# Table of density and mean nearest-neighbour distance for crystals that contain hafnium

We computed the density and mean nearest-neighbour distance of 10 crystals that contain hafnium at the CHGNet 0.3.0 level in the chgnet package, and the table gathers the values. The mean atomic mass needs no calculation beyond the formula of each crystal.

\begin{tabular}{lrrr}
\hline
crystal & mean atomic mass (u) & density (g/cm³) & mean nearest-neighbour distance (Å) \\
\hline
Zr3HfSe8 (R-3m) & 90 & 6.295 & 2.8276 \\
CaHfO3 (cubic perovskite) & 53 & 6.413 & 2.2210 \\
HfTiSi2 (P2\_1/c) & 71 & 7.274 & 2.5089 \\
HfVCN (R3m) & 64 & 10.115 & 2.1549 \\
HfO2 (Pca2\_1) & 70 & 10.300 & 2.0627 \\
ZrHfN2 (C2/m) & 74 & 10.348 & 2.2673 \\
HfSb (CsCl type) & 150 & 11.114 & 3.0772 \\
Hf4CoP (P4/mcc) & 134 & 12.236 & 2.6862 \\
HfC (rock salt) & 95 & 12.583 & 2.3251 \\
Hf2Pd (I4/mmm) & 154 & 13.069 & 2.8664 \\
\hline
\end{tabular}

Crystals with a larger mean nearest-neighbour distance mostly show a higher mean atomic mass too, although not every pair need follow this. Compare CaHfO3 and HfO2. CaHfO3 has the larger mean nearest-neighbour distance, 2.2210 Å against 2.0627 Å, yet the mean atomic mass of CaHfO3, at 53 u, is lower than the 70 u of HfO2.